**Computed substitution energy, distance to the site's neighbours and maximum gap near the Fermi level of point defects in crystals that contain tellurium**

The substitution energy, distance to the site's neighbours and maximum gap near the Fermi level of 13 point defects in crystals that contain tellurium were calculated with rVV10 in the unnamed code and are listed below.

```
crystal      crystal structure                      defect  substitution energy (eV)  mean distance to neighbours (Å)  max. gap near the Fermi level (eV)
W2Mo2TeS7                   Cm   P-doped, cell of 24 atoms                      1.72                             2.45                                0.57
ScGe2SbTe5                P3m1  Ga-doped, cell of 36 atoms                     −0.14                             3.08                                0.42
WMoTe4                      Cm  Cr-doped, cell of 36 atoms                      0.04                             2.69                                0.38
SiBi4Te7                 P-3m1  Pb-doped, cell of 48 atoms                      0.03                             3.27                                0.36
Bi3SbTe5Se                  Cm  Hg-doped, cell of 40 atoms                      0.70                             3.29                                0.35
As2Te3                     P-1   P-doped, cell of 50 atoms                      0.38                             2.63                                0.35
ScInTe3                 Cmc2_1  Lu-doped, cell of 30 atoms                     −0.16                             3.06                                0.30
Ge2Sb4Te7Se                 Cm  Bi-doped, cell of 28 atoms                     −0.22                             3.16                                0.30
Bi2Te3                    R-3m   S-doped, cell of 35 atoms                     −0.22                             2.82                                0.30
SnSb2Te4                  R-3m   I-doped, cell of 28 atoms                     −0.18                             3.26                                0.27
WTe2                  P6_3/mmc  Cl-doped, cell of 24 atoms                     −0.30                             2.54                                0.26
Sb2Te3                    R-3m  Li-doped, cell of 35 atoms                     −0.64                             3.07                                0.24
MoTe2                 P6_3/mmc  Hf-doped, cell of 24 atoms                     −0.62                             2.88                                0.22
```

The maximum gap near the Fermi level tends to be larger where the substitution energy is higher. Counterexample: Hg-doped Bi3SbTe5Se and Ga-doped ScGe2SbTe5. Substitution energy: 0.70 eV and −0.14 eV. Maximum gap near the Fermi level: 0.35 eV and 0.42 eV. So Hg-doped Bi3SbTe5Se has the higher substitution energy and yet the smaller maximum gap near the Fermi level.

The energies below are for neutral defects, with the pure elements as the source and sink of exchanged atoms.